**Calculated defect formation energy, gap between filled and empty levels and outward shift of the neighbours of oxygen vacancies**

Calculations with PBEsol in VASP 6.6.1 give the defect formation energy, gap between filled and empty levels and outward shift of the neighbours of the 10 oxygen vacancies listed below.

| crystal | crystal structure | defect | defect formation energy (eV) | gap between filled and empty levels (eV) | mean outward shift of neighbours (Å) |
|---|---|---|---|---|---|
| Sr2HfTiO6 | I4/m | O vacancy (4-fold site), cell of 29 atoms | 6.391 | 0.00 | 0.039 |
| MgAlInO4 | R3m | O vacancy (next to 3 Al), cell of 27 atoms | 6.282 | 1.04 | -0.013 |
| SiSn3O8 | R-3 | O vacancy (next to 3 Sn), cell of 23 atoms | 3.251 | 1.27 | -0.078 |
| Y2HfTiO7 | Cm | O vacancy (site 2 of 5), cell of 32 atoms | 6.427 | 1.32 | 0.040 |
| Li8TiO6 | P6_3cm | O vacancy (next to 6 Li and 1 Ti), cell of 29 atoms | 6.277 | 1.64 | 0.112 |
| Ta3SbO10 | Pm | O vacancy (site 6 of 10), cell of 27 atoms | 3.916 | 2.06 | -0.297 |
| ZnSiO3 | R32 | O vacancy (2-fold site), cell of 39 atoms | 6.038 | 2.17 | 0.130 |
| Sr2HfSnO6 | I4/m | O vacancy (6-fold site), cell of 29 atoms | 5.175 | 2.38 | -0.103 |
| MgH4C4O4 | C2 | O vacancy (site 1 of 2), cell of 25 atoms | 4.961 | 2.38 | -0.129 |
| Al2Ga2GeO8 | C2/m | O vacancy (next to 1 Ga and 2 Ge), cell of 25 atoms | 4.476 | 2.54 | -0.107 |

In general, the defect formation energy is higher where the outward shift of the neighbours is larger, though not in every case. The tendency does not hold for the O vacancy in SiSn3O8 and the O vacancy in MgH4C4O4. The outward shift of the neighbours of the O vacancy in SiSn3O8 is larger (-0.078 Å against -0.129 Å), but its defect formation energy is lower (3.251 eV against 4.961 eV). A mean outward shift of the neighbours of 0.064 Å holds for the 3 crystals that contain titanium, against -0.085 Å for the rest.

Each defect is neutral. Atoms removed or added are exchanged with the pure elements, and the energies refer to this exchange.